## Crystals that contain oxygen: calculated density and mean nearest-neighbour distance

The density and mean nearest-neighbour distance shown in the table for 8 crystals that contain oxygen are not measured but computed, using rigid-ion Morse as implemented in LAMMPS. While the other values are calculated, the mean atomic mass simply follows from the chemical formula of each crystal.

| crystal | structure | density (g/cm³) | mean nearest-neighbour distance (Å) | mean atomic mass (u) |
|---|---|---|---|---|
| SiGeO4 | F222 | 3.0 | 1.64 | 27.45 |
| ZnO | Pm-3n | 4.7 | 1.97 | 40.69 |
| ZrTiZn2O6 | R-3 | 5.5 | 1.98 | 36.58 |
| BaLi2O2 | I4_1/amd | 3.7 | 2.05 | 36.64 |
| Zr2Sn3O10 | Cmmm | 6.3 | 2.06 | 46.57 |
| Sr3Fe2O6 | I4/mmm | 5.1 | 2.10 | 42.78 |
| Sr2TiO4 | I4/mmm | 4.9 | 2.12 | 41.01 |
| Ba2ZrTiO6 | Pmm2 | 6.1 | 2.18 | 50.97 |

The two ends of the table in mean nearest-neighbour distance are Ba2ZrTiO6, with 2.18 Å, and SiGeO4, with 1.64 Å, the former having the largest mean nearest-neighbour distance and the latter the smallest mean nearest-neighbour distance. The table suggests that the mean atomic mass follows the mean nearest-neighbour distance in the same direction, so that a larger mean nearest-neighbour distance generally goes along with a higher mean atomic mass. Compare Sr2TiO4 with Zr2Sn3O10: Sr2TiO4 has the larger mean nearest-neighbour distance, 2.12 Å against 2.06 Å, while its mean atomic mass of 41.01 u is lower than the 46.57 u of Zr2Sn3O10. Although BaLi2O2 and Zr2Sn3O10 hardly differ in mean nearest-neighbour distance (2.05 Å and 2.06 Å), they are clearly apart in mean atomic mass, the values being 36.64 u for BaLi2O2 and 46.57 u for Zr2Sn3O10.